### Calculated volume per atom and lattice parameter c of crystals of space group Pmn2_1 that contain tin

Here we look at 18 crystals of space group Pmn2_1 that contain tin. For each one, PBEsol calculations in the unnamed code gave the volume per atom and lattice parameter c shown in the table.

```
crystal	volume per atom (Å³)	c (Å)
AuSnSb	25.29	6.7425
SiGe2Sn	24.59	5.8157
Ge7Sn	24.23	7.0659
PtSnSb	23.13	6.7006
Li2CdSnS4	22.34	6.4919
ZnAg2SnS4	22.24	6.5784
CuSnSb	22.17	6.5491
GeSn2C	21.37	5.5063
ZrTiSn2	21.03	5.5636
ScVSn2	20.56	5.4770
NiSnSb	20.28	6.4601
CoAgSn2	18.41	6.0867
CuAg2Sn	16.78	5.8581
NiAg2Sn	16.12	5.8883
Cu2AgSn	15.33	5.5052
MgSnO2	14.60	5.4304
HfSnO4	12.34	4.8065
VSnO4	12.12	4.9249
```

In most cases a crystal with a larger lattice parameter c than another also has a larger volume per atom. Not every pair follows this. For CuSnSb and SiGe2Sn the lattice parameter c is 6.5491 Å and 5.8157 Å, and the volume per atom is 22.17 Å³ and 24.59 Å³, so CuSnSb has the larger lattice parameter c but the smaller volume per atom.

Likewise, CoAgSn2 has a larger lattice parameter c than GeSn2C (6.0867 Å and 5.5063 Å), while its volume per atom is smaller (18.41 Å³ and 21.37 Å³). SiGe2Sn and NiAg2Sn have nearly the same lattice parameter c (5.8157 Å and 5.8883 Å), but their volume per atom differs clearly: 24.59 Å³ against 16.12 Å³.